Computed values for crystals that contain zinc: elastic constant C13 and Debye temperature

Using MACE 0.3.16 with MACE-MPA-0, the elastic constant C13 and Debye temperature were calculated for 15 crystals that contain zinc, and the results are gathered in the table. Note on the columns: the mean atomic mass is derived from the formula, not from the calculations.

| crystal | structure | C13 (GPa) | elastic Debye temperature (K) | mean atomic mass (u) |
|---|---|---|---|---|
| ZnSn4Te5 | I4/mmm | 15.9 | 182.30 | 117.82 |
| ZnCd2Te3 | P3m1 | 23.3 | 163.06 | 112.17 |
| SrHfZn2 | P4/mmm | 33.0 | 244.46 | 99.22 |
| Mn2ZnIn8Cu | P422 | 37.5 | 199.38 | 96.45 |
| ZnHg2S3 | P3m1 | 35.8 | 192.31 | 93.79 |
| Zn4Cd3HgSe8 | R3m | 29.6 | 195.92 | 89.44 |
| Zn4TeS3 | P3m1 | 34.5 | 274.00 | 60.66 |
| Zn3HgO4 | P3m1 | 80.7 | 247.49 | 57.59 |
| Mn2ZnAl | P4/mmm | 113.5 | 476.51 | 50.56 |
| ZnSnCl6 | R-3 | 14.9 | 221.81 | 49.60 |
| ZnIn2GeO6 | P-6m2 | 92.0 | 367.17 | 46.36 |
| MgZn4S5 | I-4 | 57.6 | 335.75 | 44.61 |
| Zn2AlGa3O8 | R-3m | 98.9 | 564.43 | 35.35 |
| ZnSiN2 | P3m1 | 76.1 | 648.49 | 30.37 |
| Mg3ZnSi2O8 | R-3m | 90.0 | 778.65 | 23.03 |

There is a general trend for the Debye temperature to be lower where the mean atomic mass is higher. Still, there are departures from the trend, such as SrHfZn2 and Zn4Cd3HgSe8. Here SrHfZn2 has the higher mean atomic mass, at 99.22 u against 89.44 u, while its Debye temperature is higher, at 244.46 K against 195.92 K.